Crystals of space group R3m that contain tellurium compared by band gaps

The table below lists the band gaps of 10 crystals of space group R3m that contain tellurium, as calculated with PBEsol in FLEUR MaX-R8.1. The column of mean atomic mass is obtained from the formula of each crystal rather than from the calculations.

| crystal | mean atomic mass (u) | band gap (eV) |
|---|---|---|
| GePb4TeSe4 | 134 | 0.246 |
| Cd3HgTe3Se | 125 | 0.000 |
| InTe3 | 124 | 0.000 |
| CdHgTeS | 118 | 0.000 |
| ZnHgTeSe | 118 | 0.000 |
| Cd5Te4S | 110 | 0.259 |
| ZnCdTe2 | 108 | 0.702 |
| ZnAlSbTe | 85 | 1.076 |
| Ge2TeS | 76 | 0.304 |
| LiAlTe2 | 72 | 0.395 |

The mean band gap is 0.000 eV among the 3 crystals that contain mercury and 0.426 eV among those that do not. A larger band gap is, for the most part, accompanied by a lower mean atomic mass. One departure concerns GePb4TeSe4 and CdHgTeS. With a band gap of 0.246 eV, GePb4TeSe4 exceeds CdHgTeS (0.000 eV), while its mean atomic mass, at 134 u, is higher than that of CdHgTeS, at 118 u.

The band gaps reported here were obtained with PBEsol, which usually gives values smaller than measured ones.